**Maximum gap near the Fermi level, change in volume per atom and distance to the site's neighbours for a set of fluorine-doped crystals**

For 11 fluorine-doped crystals, the table gives maximum gap near the Fermi level, change in volume per atom and distance to the site's neighbours. The values come from PBEsol calculations that I run in the unnamed code.

| crystal | crystal structure | defect | max. gap near the Fermi level (eV) | change in volume (%) | mean distance to neighbours (Å) |
|---|---|---|---|---|---|
| ZrO2 | Pca2_1 | F-doped, cell of 24 atoms | 3.750 | 0.855 | 2.227 |
| LiNbO3 | R-3 | F-doped, cell of 40 atoms | 3.254 | 0.452 | 2.242 |
| BN | wurtzite | F-doped, cell of 72 atoms | 3.156 | 1.382 | 1.831 |
| Mg4ZnO5 | Immm | F-doped, cell of 50 atoms | 2.916 | 1.883 | 2.244 |
| Y2Ti2O7 | Fd-3m | F-doped, cell of 44 atoms | 2.557 | 0.375 | 2.137 |
| Nb2O5 | C2/c | F-doped, cell of 28 atoms | 2.511 | 1.096 | 2.230 |
| Ba2ZrTiO6 | Fm-3m | F-doped, cell of 40 atoms | 2.476 | 0.525 | 2.155 |
| GeO2 | P4_12_12 | F-doped, cell of 24 atoms | 1.925 | 4.786 | 2.137 |
| MgZn3O4 | P-4m2 | F-doped, cell of 32 atoms | 1.026 | 1.910 | 2.158 |
| MgSb2O6 | P4_2/mnm | F-doped, cell of 36 atoms | 0.973 | 2.150 | 2.163 |
| CdSnO3 | R-3 | F-doped, cell of 40 atoms | 0.897 | 1.523 | 2.283 |

In this table, the maximum gap near the Fermi level does not follow the distance to the site's neighbours in any clear way. Compare F-doped Ba2ZrTiO6 and F-doped MgSb2O6. Their distance to the site's neighbours is nearly equal, 2.155 Å against 2.163 Å, yet the maximum gap near the Fermi level is 2.476 eV for the one and 0.973 eV for the other.